**Calculated minimum direct gaps of crystals of space group I4_1/a**

We calculated the minimum direct gaps of 6 crystals of space group I4_1/a with LDA in SIESTA 5.4.2, and the table summarizes the results. All structures used here were first relaxed with PBE. Keep in mind that the mean atomic mass is taken from the formula and is not an outcome of the calculations.

```
crystal  minimum direct gap (eV)  mean atomic mass (u)
ZrHfO4                      4.24                 55.62
ZrSiO4                      4.16                 30.55
HfGeO4                      3.95                 52.52
ZrGeO4                      3.71                 37.98
SrMoO4                      3.55                 41.26
GeSnO4                      0.71                 42.56
```

Sorting the table by minimum direct gap does not bring the mean atomic mass into any recognizable order. If we separate out the 3 crystals that contain zirconium, their mean minimum direct gap comes to 4.04 eV, against 2.74 eV for the rest.